## Table of densities of states near the Fermi level for crystals that contain magnesium

Calculations with LAK, run in VASP, provide the densities of states near the Fermi level of the 15 crystals that contain magnesium below. A separate method, PBEsol, supplies the relaxed crystal structures used here. Unlike the other columns, the mean atomic mass follows directly from the formula, not from the calculations.

| crystal | structure | DOS within 0.2 eV of the Fermi level (states/eV per atom) | mean atomic mass (u) |
|---|---|---|---|
| MgSnH3 | Cmcm | 0.13 | 29.2 |
| Y2MgGe2 | P4/mbm | 0.23 | 69.5 |
| La2MgGe2 | P4/mbm | 0.30 | 89.5 |
| Li2Mg3Au | P-3m1 | 0.31 | 47.3 |
| LiMg7 | P-6m2 | 0.33 | 22.1 |
| Mg7Al | P-6m2 | 0.38 | 24.6 |
| LiMgPt4 | P-6 | 0.43 | 135.3 |
| Mg7Sn | P-6m2 | 0.43 | 36.1 |
| LaMg2Ge2 | P-3m1 | 0.51 | 66.6 |
| MgSc2V2Cd | Cmmm | 0.52 | 54.8 |
| MgAuPt4 | P-6 | 0.56 | 166.9 |
| MgOsO3 | R-3 | 0.57 | 52.5 |
| MgMoO3 | Cmcm | 0.60 | 33.7 |
| MgNi4Ge | P-6m2 | 0.62 | 55.3 |
| Mg4ReN4 | P-43m | 0.66 | 37.7 |

The density of states near the Fermi level ranges from 0.13 states/eV per atom for MgSnH3 to 0.66 states/eV per atom for Mg4ReN4. In these crystals, the density of states near the Fermi level does not follow the mean atomic mass in any clear way.